# Calculated values of basal-plane Drude plasma energy and basal-plane product of resistivity and mean free path for crystals that contain nitrogen

The table below lists the basal-plane Drude plasma energy and basal-plane product of resistivity and mean free path of 10 crystals that contain nitrogen, as they were calculated with r2SCAN in the unnamed plane-wave code. Relaxation of the crystal structures had been carried out earlier, with PBEsol. The mean atomic mass was not a result of the calculations. It followed directly from the formula.

```
crystal  structure  mean atomic mass (u)  basal-plane Drude plasma energy (eV)  basal-plane product of resistivity and mean free path (×10⁻¹⁶ Ω m²)
Ba2N          R-3m                 96.22                                  2.62                                                               24.521
RbN2        I4/mmm                 37.83                                  2.94                                                               23.041
HfVN2          R3m                 64.36                                  3.21                                                               18.793
HfTiN2         R3m                 63.59                                  4.62                                                               12.992
ZrHfN2         R3m                 74.43                                  5.31                                                               12.655
NbAlCN        P3m1                 36.48                                  3.31                                                               11.541
ZrWN        P4/nmm                 96.36                                  4.65                                                                8.338
WMoN         I-4m2                 97.93                                  5.61                                                                7.640
RuWN        P4/nmm                 99.64                                  6.82                                                                5.915
Nb2VCN2       I4mm                 46.13                                  7.52                                                                4.833
```

Crystals with a larger basal-plane product of resistivity and mean free path tended to have a lower basal-plane Drude plasma energy. This did not hold for HfTiN2 and NbAlCN. The basal-plane product of resistivity and mean free path of HfTiN2 was larger (12.992 ×10⁻¹⁶ Ω m² against 11.541 ×10⁻¹⁶ Ω m²), while its basal-plane Drude plasma energy was higher (4.62 eV against 3.31 eV).